Gap between filled and empty levels, outward shift of the neighbours, maximum shift of a host atom and defect formation energy for oxygen vacancies

The values in the table are not measured but calculated: gap between filled and empty levels, outward shift of the neighbours, maximum shift of a host atom and defect formation energy for 15 oxygen vacancies, obtained with PBE in the unnamed code.

| crystal | crystal structure | defect | gap between filled and empty levels (eV) | mean outward shift of neighbours (Å) | max. shift of a host atom (Å) | defect formation energy (eV) |
|---|---|---|---|---|---|---|
| Ba2TiPbO6 | P4mm | O vacancy (6-fold site), cell of 39 atoms | 1.081 | -0.1 | 0.36 | 1.79 |
| La4Ti5Te3O24 | P1 | O vacancy (site 22 of 24), cell of 35 atoms | 2.220 | 0.1 | 0.65 | 2.01 |
| FeSbO4 | I-4m2 | O vacancy (next to 2 Fe and 1 Sb), cell of 35 atoms | 0.549 | 0.1 | 0.19 | 2.60 |
| ScInSi2O7 | C2 | O vacancy (site 3 of 4), cell of 32 atoms | 2.891 | -0.3 | 0.34 | 5.14 |
| MnAl2O4 | spinel | O vacancy, cell of 55 atoms | 1.769 | -0.1 | 0.33 | 5.80 |
| ZnRh2O4 | spinel | O vacancy, cell of 55 atoms | 0.688 | -0.2 | 0.30 | 2.71 |
| Si2GeO6 | C2 | O vacancy (site 3 of 3), cell of 53 atoms | 4.213 | -0.3 | 0.55 | 5.10 |
| Sc3GaO6 | R-3 | O vacancy, cell of 39 atoms | 2.718 | -0.1 | 0.74 | 5.32 |
| MgZnO2 | P-4m2 | O vacancy, cell of 31 atoms | 2.050 | -0.1 | 0.23 | 4.66 |
| Y2Si2O7 | C2/m | O vacancy (site 2 of 3), cell of 32 atoms | 4.168 | -0.3 | 0.30 | 5.58 |
| PbO | – | O vacancy, sheet, cell of 35 atoms | 1.138 | -0.1 | 0.11 | 3.50 |
| ScGa3O6 | Cm | O vacancy (next to 2 Ga and 1 Sc), cell of 29 atoms | 1.680 | -0.1 | 0.57 | 4.62 |
| TiSi2O6 | C2 | O vacancy (site 3 of 3), cell of 35 atoms | 2.646 | -0.3 | 0.37 | 5.47 |
| Mg2SiO4 | spinel | O vacancy, cell of 55 atoms | 3.016 | -0.1 | 0.08 | 6.17 |
| SiO2 | Imma | O vacancy (site 2 of 3), cell of 35 atoms | 5.250 | -0.3 | 0.31 | 5.34 |

Crystals with a larger gap between filled and empty levels mostly have a higher defect formation energy as well. Not every pair follows this. Although the O vacancy in Si2GeO6 has a larger gap between filled and empty levels than the O vacancy in MnAl2O4 (4.213 eV against 1.769 eV), its defect formation energy is lower (5.10 eV against 5.80 eV). Splitting the table helps: the 6 crystals that contain silicon average 3.697 eV in gap between filled and empty levels, while the others average 1.544 eV.